### Crystals of three elements: computed formation energy, mean nearest-neighbour distance and bulk modulus

Calculations with AM05 in SIESTA were carried out for 7 crystals of three elements, and the resulting formation energy, mean nearest-neighbour distance and bulk modulus are collected in the table.

```
crystal     structure  formation energy (eV/atom)  mean nearest-neighbour distance (Å)  bulk modulus (GPa)
BaTiO3            R3m                       -3.26                               2.0583              119.72
K4HI3           Pm-3m                       -1.29                               3.4872               11.09
LiInO          P4/mmm                       -1.15                               2.1646               73.02
Ta3NbC4         Pm-3m                       -0.68                               2.2193              345.45
Ta3MoC4         Pm-3m                       -0.50                               2.2055              350.48
CsK2P         Heusler                       -0.27                               3.5192               17.26
LiAlGe   half-Heusler                       -0.25                               2.5930               60.50
```

A higher bulk modulus mostly goes together with a smaller mean nearest-neighbour distance in this table. A counterexample is given by Ta3NbC4 and LiInO. Although Ta3NbC4 has the higher bulk modulus (345.45 GPa against 73.02 GPa), a larger mean nearest-neighbour distance is obtained for it (2.2193 Å against 2.1646 Å).

Likewise, for Ta3MoC4 and BaTiO3 the bulk modulus is higher for Ta3MoC4 (350.48 GPa against 119.72 GPa), while the mean nearest-neighbour distance of Ta3MoC4 is larger (2.2055 Å against 2.0583 Å). In terms of mean nearest-neighbour distance, CsK2P comes out on top with 3.5192 Å, and BaTiO3 at the bottom with 2.0583 Å.